Listed here are the volume per atom and density of 10 crystals that contain nickel, as obtained from PBEsol calculations run in VASP 6.6.1. Unlike the other columns, the mean atomic mass is taken from the formula, not from the calculations.

| crystal | structure | volume per atom (Å³) | density (g/cm³) | mean atomic mass (u) |
|---|---|---|---|---|
| NiBi | rock salt | 19.294 | 11.52 | 134 |
| Ni3Pb2 | R-3m | 16.274 | 12.05 | 118 |
| VNiAu | Imm2 | 13.254 | 12.80 | 102 |
| NiCu2Pt | R3m | 12.291 | 12.86 | 95 |
| NiCuRu4 | P-3m1 | 12.780 | 11.40 | 88 |
| BaNi2GeAs | Cm | 19.547 | 6.83 | 80 |
| InNi2 | P6_3/mmc | 13.466 | 9.54 | 77 |
| Fe2CoNi | R-3m | 10.745 | 8.86 | 57 |
| Ni3Si | P6_3/mmc | 10.395 | 8.15 | 51 |
| Be2Fe2CoNiSi2 | P-4m2 | 9.460 | 6.66 | 38 |

On the whole, a higher mean atomic mass goes together with a larger volume per atom in this table. The tendency does not hold for VNiAu and BaNi2GeAs. With 102 u against 80 u, VNiAu has the higher mean atomic mass, but with 13.254 Å³ against 19.547 Å³, its volume per atom is smaller. The volume per atom ranges from 9.460 Å³ for Be2Fe2CoNiSi2 to 19.547 Å³ for BaNi2GeAs.